# Point defects in crystals that contain germanium and their calculated maximum gap near the Fermi level and maximum atomic spin moment

We have now completed WC calculations in SIESTA 5.4.2 for 13 point defects in crystals that contain germanium, and the table below gives the resulting maximum gap near the Fermi level and maximum atomic spin moment for each of them. All calculations start from structures that had previously been relaxed with r2SCAN.

<table>
<tr><th>crystal</th><th>crystal structure</th><th>defect</th><th>max. gap near the Fermi level (eV)</th><th>max. spin moment of an atom (μB)</th></tr>
<tr><td>Zn4GeSnO8</td><td>F-43m</td><td>Sn-on-Zn antisite, cell of 28 atoms</td><td>0.466</td><td>0.00</td></tr>
<tr><td>Ge2SnN4</td><td>Cc</td><td>12.5% Fe</td><td>0.569</td><td>3.44</td></tr>
<tr><td>In2SiGeO7</td><td>Cm</td><td>P-doped, cell of 33 atoms</td><td>0.693</td><td>0.56</td></tr>
<tr><td>Cd2GeSn2O8</td><td>C2/m</td><td>V-doped, cell of 26 atoms</td><td>0.990</td><td>0.91</td></tr>
<tr><td>MnGeO3</td><td>R-3</td><td>Sn-doped, cell of 40 atoms</td><td>1.004</td><td>4.43</td></tr>
<tr><td>ZrHfTiGeO8</td><td>I-4</td><td>Cu interstitial, cell of 25 atoms</td><td>1.551</td><td>0.69</td></tr>
<tr><td>Cd2SiGeO6</td><td>R3</td><td>Ga-doped, cell of 40 atoms</td><td>1.852</td><td>0.08</td></tr>
<tr><td>Si3Ge3N8</td><td>P-6</td><td>Ge vacancy, cell of 27 atoms</td><td>2.326</td><td>0.81</td></tr>
<tr><td>Zn2Si2GeO8</td><td>C2/m</td><td>Si vacancy, cell of 25 atoms</td><td>2.381</td><td>0.80</td></tr>
<tr><td>Si2GeN4</td><td>P1</td><td>Si vacancy (site 8 of 8), cell of 27 atoms</td><td>2.385</td><td>0.81</td></tr>
<tr><td>TlAgGeF6</td><td>F-43m</td><td>Ge-on-Ag antisite, cell of 36 atoms</td><td>3.029</td><td>0.26</td></tr>
<tr><td>Si2GeO6</td><td>C2</td><td>Bi-doped, cell of 36 atoms</td><td>3.604</td><td>0.33</td></tr>
<tr><td>Zr3GeO8</td><td>I-42m</td><td>Lu-doped, cell of 24 atoms</td><td>3.850</td><td>0.10</td></tr>
</table>

The largest maximum atomic spin moment in the table belongs to Sn-doped MnGeO3 (4.43 μB), and the smallest to the Sn-on-Zn antisite in Zn4GeSnO8 (0.00 μB). As far as this table shows, the maximum atomic spin moment and the maximum gap near the Fermi level vary independently of each other.